# Computed values of density, band gap and mean nearest-neighbour distance for crystals that contain sulfur

The 8 crystals that contain sulfur in the table below are compared by their density, band gap and mean nearest-neighbour distance, which were computed with the unnamed code at the PBE level. The mean atomic mass in the table is not a result of the calculations, since it follows directly from the chemical formula.

```
crystal             mean atomic mass (u)  density (g/cm³)  band gap (eV)  mean nearest-neighbour distance (Å)
AlCuS2 (Pmn2_1)                    38.66             3.38          0.321                                 2.24
Ag8S3O (F-43m)                     81.26             5.46          1.061                                 2.25
LiNbS3 (R3c)                       39.21             3.31          0.836                                 2.36
CrAgS2 (R3m)                       56.00             5.04          0.771                                 2.41
Zn2Cd4Se5S (Cm)                    83.94             5.17          0.720                                 2.53
Cd3TeS2 (P3m1)                     88.16             5.01          0.000                                 2.61
MgCdSn2PbS5 (Amm2)                 74.16             5.20          0.000                                 2.66
Pb4Te2SeS (Pmmm)                  149.38             7.69          0.180                                 3.16
```

The band gap and the mean nearest-neighbour distance appear to be inversely linked, since a larger band gap generally comes with a smaller mean nearest-neighbour distance in this set. When LiNbS3 and AlCuS2 are compared, the tendency is reversed: LiNbS3 has the larger band gap, 0.836 eV against 0.321 eV, yet its mean nearest-neighbour distance is larger, 2.36 Å against 2.24 Å. A mean band gap of 0.240 eV is found for the 3 crystals that contain cadmium, against 0.634 eV for all the others.